We report the mean nearest-neighbour distance, density and band gap of 10 crystals of space group R32. The values were obtained from r2SCAN calculations in the unnamed plane-wave code. Unlike the other columns, the mean atomic mass was not calculated but taken from the formula.

| crystal | mean atomic mass (u) | mean nearest-neighbour distance (Å) | density (g/cm³) | band gap (eV) |
|---|---|---|---|---|
| Ba2SrPt3Sb3 | 145.87 | 2.930 | 8.4 | 0.000 |
| Nb3V3As2 | 72.67 | 2.528 | 8.0 | 0.000 |
| ZnCd5O6 | 60.29 | 2.135 | 6.8 | 0.215 |
| RbLiTa2O6 | 55.03 | 2.116 | 7.3 | 2.803 |
| ZnSnO3 | 46.42 | 2.026 | 6.8 | 1.874 |
| BaHfAl2O6 | 46.58 | 1.993 | 7.2 | 3.785 |
| LiTa2CuO6 | 52.84 | 1.980 | 8.1 | 1.065 |
| LaScAl2O6 | 33.38 | 1.962 | 5.4 | 4.221 |
| Ga3InO6 | 42.00 | 1.952 | 6.7 | 2.899 |
| AlFeO3 | 26.16 | 1.895 | 4.7 | 1.920 |

Of all crystals listed, Ba2SrPt3Sb3 has the highest density (8.4 g/cm³), while AlFeO3 has the lowest density (4.7 g/cm³). In most cases, the crystals with the higher density also have the higher mean atomic mass. LiTa2CuO6 and ZnCd5O6 run against this tendency. LiTa2CuO6 has the higher density of the two (8.1 g/cm³ against 6.8 g/cm³), yet its mean atomic mass is lower (52.84 u against 60.29 u). The lower density of ZnCd5O6 relative to LiTa2CuO6 arises despite its heavier atoms. It follows from the larger space each atom occupies. The volume per atom is 14.67 Å³ for ZnCd5O6, compared with 10.80 Å³ for LiTa2CuO6. As density equals mean atomic mass over volume per atom, this explains the result. The 3 crystals that contain aluminium have a mean density of 5.8 g/cm³, compared with 7.4 g/cm³ for the others. Calculations such as these cannot show whether every crystal in the set can be made. Some are known only on paper.